For 15 crystals with the rutile structure, we calculated volume per atom, lattice parameter c and density with MACE-MPA-0 as implemented in MACE 0.3.16, and the results are collected below. Unlike the other columns, the mean atomic mass needs no calculation, since the formula fixes it.

```
crystal  mean atomic mass (u)  volume per atom (Å³)  c (Å)  density (g/cm³)
VO2                        28                 10.34   3.02            4.439
MgH2                        9                 10.14   3.03            1.437
FeCl2                      42                 22.30   3.56            3.146
ZnH2                       22                  8.86   2.79            4.212
TeO2                       53                 15.04   3.47            5.875
SnSe2                      92                 28.29   4.14            5.413
TaO2                       71                 11.95   2.90            9.863
NiF2                       32                 11.33   3.06            4.722
SrCl2                      53                 34.78   4.49            2.523
MgC2                       16                 12.78   5.01            2.094
MgCl2                      32                 22.50   3.73            2.343
NbO2                       42                 12.23   2.95            5.654
MnF2                       31                 13.94   3.35            3.690
CaF2                       26                 16.56   3.60            2.609
PbCl2                      93                 34.72   4.50            4.434
```

The lattice parameter c and the volume per atom tend to go up together: where the lattice parameter c is larger, the volume per atom is mostly larger as well. Look at MgC2 and FeCl2 to see that the rule is not strict: MgC2 has a larger lattice parameter c (5.01 Å against 3.56 Å), but a smaller volume per atom (12.78 Å³ against 22.30 Å³). Here the lattice parameter c decreases step by step as one element moves down its group: VO2 3.02 Å, NbO2 2.95 Å, TaO2 2.90 Å. The 4 crystals that contain chlorine have a mean lattice parameter c of 4.07 Å, and the others one of 3.39 Å.